Comparison of crystals that contain hafnium by formation energy and volume per atom

We calculate formation energy and volume per atom for 16 crystals that contain hafnium with PBEsol, using GPAW, and list them below.

```
crystal,formation energy (eV/atom),volume per atom (Å³)
HfIn (Pnma),-0.0791,21.854
Hf2Nb2Si3Ge (Pm),-0.6862,16.196
Hf2TiC2N (P3m1),-1.2791,11.322
Hf2Ta (P3m1),0.1495,20.152
HfTiPb2O6 (I4mm),-2.4507,13.198
Ba2HfVS6 (P-3m1),-1.6393,22.528
HfTi2WSi4 (Pm),-0.6357,14.928
HfNb5Ge3C3 (P3m1),0.1691,16.901
ScHfFe4 (F-43m),-0.3463,13.585
HfMn6Sn6 (P6/mmm),-0.1123,16.582
ZrHfTi2Ge4 (P2/m),-0.5609,17.026
HfTiSi4 (P2/c),-0.6169,14.882
ZrHfTi2Si8 (C222),-0.6224,15.002
HfTi2PbS6 (P4/mmm),-0.8194,19.358
HfCo6Ge6 (P6/mmm),-0.3943,12.769
Ba2Hf2SiCl5 (Immm),-1.5986,25.226
```

Sorted by volume per atom, the crystals show no clear pattern in formation energy. Of all entries, HfTiPb2O6 shows the lowest formation energy, -2.4507 eV/atom, and HfNb5Ge3C3 the highest formation energy, 0.1691 eV/atom.